To get a feel for how such data can be read, we start from a table of 10 films with (001) faces that contain molybdenum. Their work function and mean nearest-neighbour distance were calculated with r2SCAN in VASP.

| crystal | crystal structure | film | work function (eV) | mean nearest-neighbour distance (Å) |
|---|---|---|---|---|
| Mo(001) | bcc | 7.8 Å | 3.899 | 2.65 |
| CrMoSi2(001) | P2_1 | 14.1 Å | 3.986 | 2.38 |
| MoO2(001) | P4_2/mnm | 6.7 Å | 4.134 | 1.92 |
| HfMo2Si6(001) | C222 | 6.5 Å | 4.137 | 2.52 |
| W3Mo2Si10(001) | Fmmm | 11.3 Å | 4.149 | 2.54 |
| WMo(001) | Imma | 4.4 Å | 4.531 | 2.58 |
| NiRuMo(001) | C2/m | 18.0 Å | 4.812 | 2.53 |
| ReW3Mo2(001) | – | 13 Å, Re at the surface | 4.939 | 2.67 |
| IrMo(001) | Pmma | 19.2 Å | 4.987 | 2.71 |
| Pt2Mo(001) | – | 12 Å, Pt at the surface | 5.524 | 2.72 |

The mean nearest-neighbour distance and the work function generally go up together here: where the mean nearest-neighbour distance is larger, the work function is usually larger too. An exception can be found in Mo(001) and HfMo2Si6(001). With 2.65 Å, Mo(001) has a larger mean nearest-neighbour distance than HfMo2Si6(001) with 2.52 Å, yet its work function (3.899 eV) is smaller than the work function of HfMo2Si6(001) (4.137 eV).

Two crystals can be alike in one property and quite different in another. Mo(001) and ReW3Mo2(001) have nearly the same mean nearest-neighbour distance, 2.65 Å and 2.67 Å, but their work function differs clearly, at 3.899 eV and 4.939 eV. Among the crystals listed, 3 contain silicon. Their work function averages 4.091 eV, compared with 4.689 eV for the others. Reading down the column, we find that the work function is largest for Pt2Mo(001), at 5.524 eV, and smallest for Mo(001), at 3.899 eV.